Calculated Fermi velocities for 14 crystals that contain nitrogen. Method: LDA (VWN). Code: FLEUR. Relaxation was done separately, with PBEsol. Mean atomic mass here is a formula value, not an output of the runs.

| crystal | mean Fermi velocity (×10⁵ m/s) | mean atomic mass (u) |
|---|---|---|
| HfWCN (P4/mmm) | 6.449 | 97.09 |
| LaHfN2 (P4/mmm) | 7.577 | 86.35 |
| HfN (rock salt) | 10.906 | 96.25 |
| NbN (NiAs type) | 4.783 | 53.46 |
| TiMoN2 (P3m1) | 2.477 | 42.96 |
| HfNbN2 (P4/mmm) | 8.849 | 74.85 |
| CeHfN2 (P4/mmm) | 4.100 | 86.66 |
| VMoN2 (Pmm2) | 3.918 | 43.73 |
| ZrMoN2 (P-3m1) | 3.635 | 53.80 |
| TaNbN2 (P-6m2) | 4.602 | 75.47 |
| NbN (wurtzite) | 3.303 | 53.46 |
| TaN (NiAs type) | 4.382 | 97.48 |
| ZrCrN2 (P-3m1) | 2.523 | 42.81 |
| Hf2CN (P4/mmm) | 8.947 | 95.75 |

Mean atomic mass and Fermi velocity tend to rise together here. There are exceptions. TaN and HfNbN2 go against this. Mean atomic mass: 97.48 u for TaN, 74.85 u for HfNbN2. Fermi velocity: 4.382 ×10⁵ m/s for TaN, 8.849 ×10⁵ m/s for HfNbN2. So TaN has the higher mean atomic mass but the lower Fermi velocity.

HfNbN2 and TaNbN2 barely differ in mean atomic mass (74.85 u, 75.47 u). In Fermi velocity they are well apart (8.849 ×10⁵ m/s, 4.602 ×10⁵ m/s). The Fermi velocity of HfN is the highest here, 10.906 ×10⁵ m/s. That of TiMoN2 is the lowest, 2.477 ×10⁵ m/s.